Results for crystals that contain gold: formation energy and volume per atom

I ran PBEsol calculations in VASP for 8 crystals that contain gold, and the table gives the resulting formation energy and volume per atom.

| crystal | structure | formation energy (eV/atom) | volume per atom (Å³) |
|---|---|---|---|
| Rb3Au3Sb2 | R-3m | -0.41 | 32.1 |
| AuSn3 | P4/mmm | 0.08 | 25.5 |
| InAgAu2Sn4 | P2/m | -0.09 | 23.9 |
| RbAuO2 | Cmcm | -0.87 | 21.5 |
| In2Au3 | P-3m1 | -0.17 | 20.7 |
| InCuAu | P-6m2 | -0.01 | 16.9 |
| In2AgAu2Pd5 | Pm | -0.15 | 16.5 |
| Zn3Au | P-6m2 | -0.08 | 15.0 |

In terms of formation energy, AuSn3 was at the top with 0.08 eV/atom and RbAuO2 at the bottom with -0.87 eV/atom. I could not see any clear link between the volume per atom and the formation energy in these results.